The following table holds calculated Young's modulus and volume per atom for 6 crystals of space group Cm that contain nitrogen. The calculations used PET-OMat-S and were run in UPET.

| crystal | Young's modulus (GPa) | volume per atom (Å³) |
|---|---|---|
| B5P4N | 322.5 | 10.5 |
| NaLi3Ge8N12 | 203.9 | 11.7 |
| Al2GaP2N | 145.6 | 16.9 |
| WMoN2 | 548.7 | 10.1 |
| Ti3CrCN3 | 388.8 | 9.5 |
| YScN2 | 303.3 | 13.2 |

The volume per atom and the Young's modulus mostly move in opposite directions: crystals with a larger volume per atom usually show a lower Young's modulus. WMoN2 and Ti3CrCN3 depart from this pattern. The volume per atom is larger for WMoN2 (10.1 Å³) than for Ti3CrCN3 (9.5 Å³), yet the Young's modulus of WMoN2, at 548.7 GPa, is higher than the 388.8 GPa found for Ti3CrCN3.